**Maximum atomic spin moment and density of states near the Fermi level of crystals that contain nitrogen**

Using WC as implemented in GPAW, the maximum atomic spin moment and density of states near the Fermi level of 10 crystals that contain nitrogen were calculated. The results are shown below. All structures used here had first been relaxed with PBEsol. The column for mean atomic mass needs no calculation, since it follows from the chemical formula.

\begin{tabular}{lrrr}
\hline
crystal & mean atomic mass (u) & max. spin moment of an atom (μB) & DOS within 0.2 eV of the Fermi level (states/eV per atom) \\
\hline
Mg4VN4 (P-43m) & 22.7 & 0.95 & 0.327 \\
MnBeN2 (P6\_3/mmc) & 23.0 & 1.05 & 0.362 \\
Fe3N (P6\_322) & 45.4 & 1.86 & 0.939 \\
HfTiCrN3 (I4mm) & 53.4 & 2.11 & 0.353 \\
CrMoN2 (P4/mmm) & 44.0 & 2.18 & 0.743 \\
TiCr3N4 (Pm-3m) & 32.5 & 2.21 & 0.736 \\
HfCrAlN3 (I4mm) & 49.9 & 2.22 & 0.171 \\
CrMoN2 (R-3m) & 44.0 & 2.41 & 0.628 \\
ZrHfCrN3 (I4mm) & 60.6 & 2.41 & 0.355 \\
HfCr2N3 (I4/mmm) & 54.1 & 2.43 & 0.436 \\
\hline
\end{tabular}

Among these crystals, HfCr2N3 has the largest maximum atomic spin moment, at 2.43 μB, and Mg4VN4 the smallest, at 0.95 μB. Taken as a whole, the table shows a tendency for the maximum atomic spin moment to be larger in crystals whose mean atomic mass is higher.

HfTiCrN3 goes against this trend. Its mean atomic mass is higher than that of CrMoN2 (R-3m), 53.4 u against 44.0 u. Yet its maximum atomic spin moment is smaller, 2.11 μB against 2.41 μB. Likewise, Fe3N has a higher mean atomic mass than TiCr3N4 (45.4 u and 32.5 u), and yet the maximum atomic spin moment of Fe3N, 1.86 μB, is smaller than that of TiCr3N4, 2.21 μB. Among the 7 crystals that contain chromium, the maximum atomic spin moment averages 2.28 μB, while the others average 1.29 μB.